The following table contains calculated values of the mean nearest-neighbour distance, band gap and work function for 6 films with (100) faces that contain phosphorus. The calculations were carried out in VASP 6.6.1 with LDA.

| crystal | crystal structure | film | mean nearest-neighbour distance (Å) | band gap (eV) | work function (eV) |
|---|---|---|---|---|---|
| TaNbAsP(100) | Imm2 | 6.7 Å | 2.4620 | 0.0 | 4.878 |
| W4SbP3(100) | – | 11 Å, Sb at the surface | 2.4932 | 0.0 | 4.912 |
| Ga3SbAsP(100) | Imm2 | 6.0 Å | 2.4162 | 0.0 | 4.923 |
| W4P3N(100) | – | 11 Å, N at the surface | 2.2641 | 0.0 | 5.046 |
| WP(100) | – | 11 Å, P at the surface | 2.4345 | 0.0 | 5.152 |
| W4P3C(100) | – | 11 Å, C at the surface | 2.3217 | 0.0 | 5.354 |

Of the crystals listed, W4SbP3(100) has the largest mean nearest-neighbour distance, at 2.4932 Å, and W4P3N(100) the smallest, at 2.2641 Å. A larger work function tends to go with a smaller mean nearest-neighbour distance in this table. An exception is found in W4SbP3(100) and TaNbAsP(100): W4SbP3(100) has the larger work function of the two (4.912 eV against 4.878 eV), yet its mean nearest-neighbour distance is larger than that of TaNbAsP(100) (2.4932 Å against 2.4620 Å).